### Crystals of two elements: effective hole mass, effective electron mass and band gap

The table holds 8 crystals of two elements with their effective hole mass, effective electron mass and band gap, all calculated with PBE+SOC using FLEUR. All geometries come from an earlier relaxation with PBEsol.

```
crystal,structure,hole mass (mₑ),electron mass (mₑ),band gap (eV)
Mg3P2,P-3m1,0.3,0.3,1.199
CdS,zinc blende,0.3,0.1,1.129
BeS,zinc blende,0.5,0.4,3.067
SrS,rock salt,0.5,0.4,2.401
CaBr2,Pnnm,0.8,0.8,4.436
GeO2,rutile,1.2,0.2,1.623
KBr,rock salt,1.3,0.4,4.331
RbBr,rock salt,1.3,0.4,4.211
```

Mean effective hole mass: 1.1 mₑ over the 3 crystals that contain bromine, 0.6 mₑ over all others. Where the effective hole mass is larger, the band gap is usually larger too. The rule is not strict. Compare GeO2 and BeS. The effective hole mass of GeO2 is larger (1.2 mₑ against 0.5 mₑ), and still its band gap is smaller (1.623 eV against 3.067 eV).